## Results for crystals with the wurtzite structure: lattice parameter c and longitudinal speed of sound

This table gives the lattice parameter c and longitudinal speed of sound for 9 crystals with the wurtzite structure. The values come from calculations with SevenNet-l3i5, done in SevenNet 0.13.0.

```json
[
  {"crystal": "AlN", "c (Å)": 5.01, "longitudinal speed of sound (km/s)": 10.5},
  {"crystal": "SiC", "c (Å)": 5.07, "longitudinal speed of sound (km/s)": 10.9},
  {"crystal": "MoN", "c (Å)": 6.22, "longitudinal speed of sound (km/s)": 6.4},
  {"crystal": "SiGe", "c (Å)": 6.49, "longitudinal speed of sound (km/s)": 5.7},
  {"crystal": "CdS", "c (Å)": 6.86, "longitudinal speed of sound (km/s)": 4.0},
  {"crystal": "SiSn", "c (Å)": 7.05, "longitudinal speed of sound (km/s)": 4.4},
  {"crystal": "InAs", "c (Å)": 7.12, "longitudinal speed of sound (km/s)": 3.8},
  {"crystal": "CdSe", "c (Å)": 7.18, "longitudinal speed of sound (km/s)": 3.4},
  {"crystal": "CdTe", "c (Å)": 7.67, "longitudinal speed of sound (km/s)": 3.1}
]
```

The longitudinal speed of sound is highest for SiC, with 10.9 km/s. It is lowest for CdTe, with 3.1 km/s. As a tendency, the lattice parameter c is smaller in crystals whose longitudinal speed of sound is higher. This does not hold for every pair.

SiC does not fit the pattern when set beside AlN. Its longitudinal speed of sound is higher (10.9 km/s against 10.5 km/s). Its lattice parameter c is larger (5.07 Å against 5.01 Å). Among the crystals, 3 contain cadmium. Their mean longitudinal speed of sound is 3.5 km/s, against 7.0 km/s for the rest. Along CdS 4.0 km/s, CdSe 3.4 km/s, CdTe 3.1 km/s, one element is replaced by the next one down its group. Each step lowers the longitudinal speed of sound.